Computed minimum direct gap, mean nearest-neighbour distance and density across crystals that contain bromine

None of the values below were measured. The minimum direct gap, mean nearest-neighbour distance and density of these 12 crystals that contain bromine were calculated with WC in GPAW.

| crystal | minimum direct gap (eV) | mean nearest-neighbour distance (Å) | density (g/cm³) |
|---|---|---|---|
| SrBrF (P4/nmm) | 5.0 | 2.7286 | 4.861 |
| BaBrF (P4/nmm) | 4.7 | 2.8918 | 5.300 |
| Li3BrO (Pm-3m) | 4.3 | 2.1520 | 3.087 |
| Cs2NaYBr6 (Fm-3m) | 4.2 | 3.0097 | 4.002 |
| RbBrO3 (R3m) | 3.6 | 1.9633 | 3.948 |
| Rb2TeBr6 (Fm-3m) | 2.1 | 2.9459 | 4.168 |
| K2PdBr4 (P4/mmm) | 1.2 | 2.7120 | 3.575 |
| Rb2SnBr6 (Fm-3m) | 1.1 | 2.8739 | 4.222 |
| K3BrO (Pm-3m) | 1.0 | 2.8013 | 2.556 |
| Sc3C2Br (P-3m1) | 0.5 | 2.3609 | 4.313 |
| Rb3BrO (Pm-3m) | 0.5 | 2.9560 | 3.595 |
| Rb2PdBr6 (Fm-3m) | 0.4 | 2.7412 | 4.541 |

- Cs2NaYBr6 tops the list for mean nearest-neighbour distance with 3.0097 Å, while RbBrO3 comes last with 1.9633 Å.
- As for density and mean nearest-neighbour distance, the table gives no sign that one tracks the other.
- Take Cs2NaYBr6 and RbBrO3. Their densities almost coincide at 4.002 g/cm³ and 3.948 g/cm³, but their mean nearest-neighbour distances, 3.0097 Å and 1.9633 Å, are clearly apart.